Below we give the mean nearest-neighbour distance, minimum optical phonon frequency, formation energy and maximum zone-centre phonon frequency without LO shift for 7 crystals of space group I4/mcm, as calculated with PET-OMAD-S in UPET.

| crystal | mean nearest-neighbour distance (Å) | min. optical phonon at Γ (cm⁻¹) | formation energy (eV/atom) | max. phonon at Γ, no LO shift (cm⁻¹) |
|---|---|---|---|---|
| ZnPbS2 | 2.55 | -49.6 | -0.55 | 313.62 |
| InAgSe2 | 2.75 | -61.7 | -0.17 | 238.61 |
| AlInSe2 | 2.77 | -109.4 | -0.22 | 233.65 |
| InSe | 2.80 | -30.9 | -0.42 | 229.81 |
| ZnGeTe2 | 2.86 | -59.0 | 0.12 | 190.70 |
| In2Cu | 2.75 | 68.9 | -0.01 | 165.87 |
| InSbSe2 | 2.91 | -37.5 | -0.10 | 158.46 |

Of all entries, ZnGeTe2 shows the highest formation energy, at 0.12 eV/atom, while ZnPbS2 shows the lowest formation energy, at -0.55 eV/atom. The formation energy and the maximum zone-centre phonon frequency without LO shift run in opposite directions: where the formation energy is higher, the maximum zone-centre phonon frequency without LO shift is usually lower. InAgSe2 and InSe illustrate a departure: the formation energy is -0.17 eV/atom for InAgSe2 and -0.42 eV/atom for InSe, but the maximum zone-centre phonon frequency without LO shift of InAgSe2 (238.61 cm⁻¹) is higher than that of InSe (229.81 cm⁻¹).

Negative values in the table stand for imaginary frequencies. Where one appears, the structure does not remain stable in this form.